## Table of lattice parameter b and transverse speed of sound for crystals of space group C222 that contain silicon

Below are 12 crystals of space group C222 that contain silicon with their lattice parameter b and transverse speed of sound. The values come from calculations with MACE-MPA-0, run in MACE.

| crystal | b (Å) | transverse speed of sound (km/s) |
|---|---|---|
| Ti2NbSi6 | 8.2447 | 5.3 |
| WMo2Si6 | 8.0120 | 4.9 |
| Ti2TaSi6 | 8.2137 | 4.8 |
| W2MoSi6 | 7.9907 | 4.6 |
| Ti2VSi4Ge2 | 8.2862 | 4.6 |
| Ti2NbSi4Ge2 | 8.3593 | 4.6 |
| Ta2NbSi6 | 8.2513 | 4.4 |
| Ti2TaSi4Ge2 | 8.3468 | 4.2 |
| ZrTa2Si6 | 8.3370 | 4.1 |
| Zr2WMoSi8 | 8.8687 | 4.1 |
| Hf2CoPd3Si4 | 10.1420 | 2.6 |
| Si3Sn9O16 | 12.1221 | 2.1 |

The lattice parameter b and the transverse speed of sound tend to run opposite. A larger lattice parameter b usually comes with a lower transverse speed of sound. Not every pair fits. For Ti2NbSi6 the lattice parameter b is 8.2447 Å, for W2MoSi6 it is 7.9907 Å, so Ti2NbSi6 has the larger lattice parameter b. Its transverse speed of sound, 5.3 km/s, is still higher than that of W2MoSi6, 4.6 km/s. Ti2NbSi4Ge2 and Ta2NbSi6 break the tendency too. Ti2NbSi4Ge2 has the larger lattice parameter b, 8.3593 Å against 8.2513 Å. Yet its transverse speed of sound is higher: 4.6 km/s against 4.4 km/s. The 5 crystals that contain titanium have a mean transverse speed of sound of 4.7 km/s. The rest average 3.8 km/s.